### Table of minimum optical phonon frequency, formation energy and band gap for crystals that contain selenium

For 9 crystals that contain selenium, we calculated the minimum optical phonon frequency, formation energy and band gap with WC, using SIESTA. The results are collected in the table.

```
crystal,min. optical phonon at Γ (cm⁻¹),formation energy (eV/atom),band gap (eV)
ZnCdTeSe (P3m1),32.8,-0.4238,0.7
Na6SeC (Pmmm),-61.2,0.1220,0.0
Mg5Cd3Se8 (P222),43.6,-0.9780,1.8
BaMoSe4 (I4_1/a),-31.3,-0.8220,0.4
Au2HgSiSe4 (I-42m),-39.0,-0.0199,0.0
Sn3TeSe2 (Immm),-41.4,-0.4297,0.0
NaLiAu2Se2 (P4mm),-68.6,-0.4933,0.0
NaSbSeO (R3m),43.5,-0.9370,1.3
Zn3Be2Se2S3 (R3m),47.4,-0.7239,2.2
```

Crystals with a larger band gap tend to have a higher minimum optical phonon frequency as well. Of all crystals in the table, Zn3Be2Se2S3 has the highest minimum optical phonon frequency (47.4 cm⁻¹), and NaLiAu2Se2 has the lowest minimum optical phonon frequency (-68.6 cm⁻¹).

As a rule, WC gives band gaps smaller than those found in measurements. The table writes imaginary phonon frequencies as negative numbers. Any such entry tells us that this form of the structure is not stable.